The table below gives the band gaps of 11 crystals that contain lead, calculated with PBE in GPAW 26.7.0 with local orbitals. The crystal structures were relaxed beforehand with a different method, PBEsol. The mean atomic mass follows from the formula of each crystal and was not calculated.

| crystal | structure | band gap (eV) | mean atomic mass (u) |
|---|---|---|---|
| Pb3TeSe2 | P2_1/m | 0.466 | 151.19 |
| Si2Sn3Pb3 | Pmm2 | 0.000 | 129.24 |
| V2PbO6 | Pnma | 1.955 | 45.01 |
| CaZrHfPbO6 | I-4 | 3.355 | 61.30 |
| MnCoPb | half-Heusler | 0.000 | 107.02 |
| SnPb3TeSe2S | Pmmm | 0.000 | 132.24 |
| GeSnPb6 | Amm2 | 0.000 | 179.32 |
| TaPb2PO6 | Amm2 | 1.392 | 72.23 |
| HfPbO3 | I4/m | 2.334 | 86.74 |
| ScPb2BiO6 | Fm-3m | 1.939 | 76.43 |
| CsPbBr3 | cubic perovskite | 1.498 | 115.96 |

The 5 crystals that contain oxygen have a mean band gap of 2.195 eV. For the others the mean is 0.327 eV. A larger band gap usually goes with a lower mean atomic mass in this table. This is a tendency, and it has exceptions. The tendency does not hold everywhere. Take Pb3TeSe2 and MnCoPb: Pb3TeSe2 has the larger band gap, 0.466 eV against 0.000 eV, but its mean atomic mass of 151.19 u is higher than the 107.02 u of MnCoPb. Another pair that goes against the trend is HfPbO3 and TaPb2PO6. The band gap of HfPbO3 is larger, 2.334 eV versus 1.392 eV, but its mean atomic mass of 86.74 u is higher than the 72.23 u of TaPb2PO6.